### Mean nearest-neighbour distance, Debye temperature and bulk modulus calculated for crystals of space group Cmmm that contain silicon

The following table gathers 8 crystals of space group Cmmm that contain silicon. For each of them, the mean nearest-neighbour distance, Debye temperature and bulk modulus were obtained by calculation with SevenNet-0 in SevenNet 0.13.0.

| crystal | mean nearest-neighbour distance (Å) | elastic Debye temperature (K) | bulk modulus (GPa) |
|---|---|---|---|
| SiGeO4 | 1.82 | 873 | 247 |
| NbWSi4 | 2.66 | 396 | 207 |
| Zn2CdCo6Si3 | 2.41 | 386 | 193 |
| CoNiRu2Si4 | 2.48 | 300 | 179 |
| Co3IrSi8 | 2.32 | 224 | 162 |
| Co3PtSi8 | 2.31 | 183 | 149 |
| Ni3IrSi8 | 2.35 | 200 | 147 |
| Ni3PdSi8 | 2.35 | 227 | 138 |

On the whole, the bulk modulus is higher where the Debye temperature is higher. This is a tendency, not a strict law. One departure from the rule is found in Ni3PdSi8, whose Debye temperature of 227 K is higher than the 183 K of Co3PtSi8, while its bulk modulus of 138 GPa is lower than the 149 GPa of Co3PtSi8. If we separate the 3 crystals that contain nickel from the rest, the mean bulk modulus is 155 GPa in the first group and 192 GPa in the second. The bulk modulus spans a range from 138 GPa for Ni3PdSi8 up to 247 GPa for SiGeO4.